**Current results on band gap and maximum lasting d-shell moment for crystals that contain oxygen**

In this round I calculated band gap and maximum lasting d-shell moment for 10 crystals that contain oxygen using w2dynamics with PBEsol+DMFT, and I list the values here. The starting point was a set of structures relaxed earlier with PBEsol. The DMFT results are for the paramagnetic state at 600 K. Mean atomic masses follow from the formulas alone. They are not output of the calculations.

```
crystal    structure  band gap (eV)  mean atomic mass (u)  max. lasting moment of a d shell (μB)
AlFeO3           R3c            4.6                    26                                   4.72
Fe2P2O7         C2/m            3.9                    26                                   3.87
Fe2N2O7         C2/m            3.2                    23                                   4.78
ZnCuO2        P4/mmm            3.0                    40                                   0.92
SrCrO2        P4/mmm            1.8                    43                                   3.77
Fe2As2O7        C2/m            1.0                    34                                   3.84
VPbO2           R-3m            0.0                    73                                   1.94
CaCo2O6        P-31m            0.0                    28                                   1.38
Sr2FePbO6       I4/m            0.0                    53                                   3.52
Fe2Sb2O7        C2/m            0.0                    42                                   3.86
```

For the series Fe2N2O7 3.2 eV, Fe2P2O7 3.9 eV, Fe2As2O7 1.0 eV, Fe2Sb2O7 0.0 eV, in which a single element moves down its group, the band gap does not follow a single direction. As far as I can see, the mean atomic mass tends to run against the band gap: where the band gap is larger, the mean atomic mass is usually lower. I note an exception in SrCrO2 compared with CaCo2O6: its band gap is larger (1.8 eV versus 0.0 eV), while its mean atomic mass is higher (43 u versus 28 u).